### Crystals of three elements: formation energy, density, volume per atom and bulk modulus

Calculated with PET-OMat-S in UPET, the formation energy, density, volume per atom and bulk modulus of 18 crystals of three elements are collected in the table below.

\begin{tabular}{lrrrrr}
\hline
crystal & structure & formation energy (eV/atom) & density (g/cm³) & volume per atom (Å³) & bulk modulus (GPa) \\
\hline
LaLu3S4 & Pm-3m & -1.87 & 7.8 & 21.06 & 97 \\
Hf3CN & R-3 & -1.11 & 13.0 & 14.36 & 193 \\
HfTiSi & P4/nmm & -0.72 & 8.2 & 17.27 & 133 \\
PdPtSi & P-43m & -0.69 & 11.6 & 15.70 & 172 \\
SrPtSi3 & I4mm & -0.65 & 6.5 & 18.83 & 96 \\
TiWAs2 & Imm2 & -0.42 & 9.5 & 16.64 & 155 \\
Hf8Al3Ge & P422 & -0.37 & 10.9 & 20.09 & 114 \\
CaYAl8 & Cmmm & -0.22 & 2.8 & 20.67 & 62 \\
ZrHfZn6 & I4mm & -0.18 & 8.3 & 16.64 & 93 \\
Fe6As2P & P-6 & -0.17 & 7.9 & 12.05 & 160 \\
CoNiGe4 & P4/mmm & -0.16 & 7.4 & 15.25 & 125 \\
Mg3Cu3As4 & P-43m & -0.14 & 4.6 & 20.27 & 64 \\
MnHgTe2 & P-4m2 & -0.14 & 6.2 & 34.06 & 36 \\
AlIn2Sb3 & I-4m2 & -0.11 & 5.0 & 34.28 & 40 \\
Mn3Ni2Pd & P2/m & -0.08 & 8.1 & 13.34 & 164 \\
Si5Ge6Sn & Pm & 0.05 & 4.2 & 23.11 & 65 \\
Co2Rh2Ru & I4/mmm & 0.05 & 11.0 & 12.84 & 196 \\
SiGe2Pb & R3m & 0.24 & 5.8 & 27.30 & 46 \\
\hline
\end{tabular}

At 196 GPa, the bulk modulus of Co2Rh2Ru is the highest in the set. That of MnHgTe2, 36 GPa, is the lowest. Taken over the whole table, a lower bulk modulus is mostly found together with a larger volume per atom. An exception is Hf3CN against Fe6As2P: Hf3CN has the larger volume per atom of the two (14.36 Å³ against 12.05 Å³), yet its bulk modulus of 193 GPa is higher than that of Fe6As2P (160 GPa). Of the entries, 3 contain aluminium, and their mean bulk modulus is 72 GPa, compared with 120 GPa for the remaining crystals.